A comparison of Fermi velocity and density of states near the Fermi level across crystals of space group I4/mmm

For 9 crystals of space group I4/mmm, the Fermi velocity and density of states near the Fermi level were calculated with PBE using GPAW 26.7.0, and the results are gathered in the following table. The geometries were not relaxed anew here, but taken from an earlier relaxation with PBEsol. The mean atomic mass listed in the table is not a result of the calculations but follows directly from the chemical formula.

| crystal | mean atomic mass (u) | mean Fermi velocity (×10⁵ m/s) | DOS within 0.2 eV of the Fermi level (states/eV per atom) |
|---|---|---|---|
| TiAu2 | 147.27 | 2.19 | 0.6 |
| Zr2Ag | 96.77 | 4.09 | 0.7 |
| Co2NiPt | 92.91 | 3.16 | 1.1 |
| VPd3 | 92.55 | 2.95 | 0.8 |
| Rb | 85.47 | 8.80 | 0.7 |
| TaAl2Ni | 73.40 | 2.68 | 0.8 |
| Mn3Sn | 70.88 | 2.67 | 0.6 |
| Ti2AlAg | 57.65 | 3.32 | 1.0 |
| NbSi2 | 49.69 | 6.70 | 0.3 |

Of all the crystals listed, Co2NiPt shows the highest density of states near the Fermi level (1.1 states/eV per atom), while the lowest density of states near the Fermi level belongs to NbSi2 (0.3 states/eV per atom). No clear relation between the mean atomic mass and the density of states near the Fermi level emerges from these results.